## Table of density of states at the Fermi level and density of states near the Fermi level for crystals that contain silicon

Listed below are 8 crystals that contain silicon with their density of states at the Fermi level and density of states near the Fermi level, all calculated in SIESTA 5.4.2 with PBE. The geometries used here had been relaxed with PBEsol.

\begin{tabular}{lrrr}
\hline
crystal & structure & DOS at the Fermi level (states/eV per atom) & DOS within 0.2 eV of the Fermi level (states/eV per atom) \\
\hline
PtSi & Pnma & 0.22 & 0.221 \\
NiPdPt2Si4 & Pm & 0.26 & 0.258 \\
Ni2SiGe & Pmc2\_1 & 0.28 & 0.284 \\
ZrWSi4 & F222 & 0.28 & 0.299 \\
TiWSi4 & F222 & 0.32 & 0.329 \\
NiSi & P2\_13 & 0.31 & 0.330 \\
CoPdSi2 & P2\_1 & 0.45 & 0.421 \\
NbWSi4 & F222 & 0.48 & 0.437 \\
\hline
\end{tabular}

Crystals with a higher density of states at the Fermi level tend to have a higher density of states near the Fermi level, though not in every case. TiWSi4 has a higher density of states at the Fermi level than NiSi (0.32 states/eV per atom against 0.31 states/eV per atom). Its density of states near the Fermi level, at 0.329 states/eV per atom, is nevertheless lower than the 0.330 states/eV per atom of NiSi. NbWSi4 has the highest density of states at the Fermi level in the table (0.48 states/eV per atom). The lowest belongs to PtSi (0.22 states/eV per atom).